Minimum optical phonon frequency, maximum zone-centre phonon frequency without LO shift and formation energy of crystals that contain tin

MACE 0.3.16 calculations with MACE-MPA-0+D3(BJ) supplied the minimum optical phonon frequency, maximum zone-centre phonon frequency without LO shift and formation energy of the 18 crystals that contain tin tabulated below.

```
crystal            min. optical phonon at Γ (cm⁻¹)  max. phonon at Γ, no LO shift (cm⁻¹)  formation energy (eV/atom)
Sn4TeS7 (P3m1)                                  67                                 310.0                      −0.473
Sn5Se2S8 (P3m1)                                 16                                 346.8                      −0.518
MoSnS4 (P-6m2)                                  27                                 425.1                      −0.534
Sn2CO2 (I-4m2)                                  99                                 572.6                      −0.598
ZrSn3Se8 (P-3m1)                                15                                 227.6                      −0.646
HfSn3S8 (C2/m)                                  39                                 333.5                      −0.820
TiSnSe2S2 (P3m1)                                20                                 328.1                      −0.825
Zn2CdSnO4 (Imm2)                              −108                                 525.6                      −1.177
ZnSn3O4 (I4mm)                                  77                                 538.9                      −1.388
ZnSnO3 (Amm2)                                  −44                                 681.3                      −1.483
SnSiO4 (P-3m1)                                −239                                1099.0                      −1.995
HfSnPb2O6 (Amm2)                               −80                                 744.2                      −2.210
SnSiO4 (C222_1)                                 67                                 978.9                      −2.236
Mg2ZrSnO6 (I4/m)                              −284                                 885.3                      −2.453
Sc2ZnSnO6 (P-6m2)                              −41                                 653.4                      −2.554
Ce2CdSnO6 (R3)                                  65                                 594.7                      −2.570
Ba3Ti2SnO9 (Cmmm)                             −238                                 716.6                      −3.023
Ce3SnO8 (C2/m)                                 108                                 561.1                      −3.149
```

Between Ce3SnO8, at −3.149 eV/atom, and Sn4TeS7, at −0.473 eV/atom, lie all other formation energies of the table. In most cases, a crystal whose maximum zone-centre phonon frequency without LO shift is higher has a lower formation energy.

Against the trend, SnSiO4 (P-3m1) combines a higher maximum zone-centre phonon frequency without LO shift than Ce3SnO8 (1099.0 cm⁻¹ versus 561.1 cm⁻¹) with a higher formation energy (−1.995 eV/atom versus −3.149 eV/atom). Also at odds with the tendency is HfSnPb2O6 relative to Ce2CdSnO6. Its maximum zone-centre phonon frequency without LO shift (744.2 cm⁻¹) is higher than that of Ce2CdSnO6 (594.7 cm⁻¹), and still its formation energy (−2.210 eV/atom) is higher than the value for Ce2CdSnO6 (−2.570 eV/atom). A mean formation energy of −2.070 eV/atom holds for the 12 crystals that contain oxygen. For the remaining crystals it is −0.636 eV/atom. By convention, imaginary phonon frequencies are listed in the table as negative numbers. Any such value indicates that the structure is unstable in this form. As with all calculations of this kind, the results do not show whether each crystal can be made, and some exist only on paper.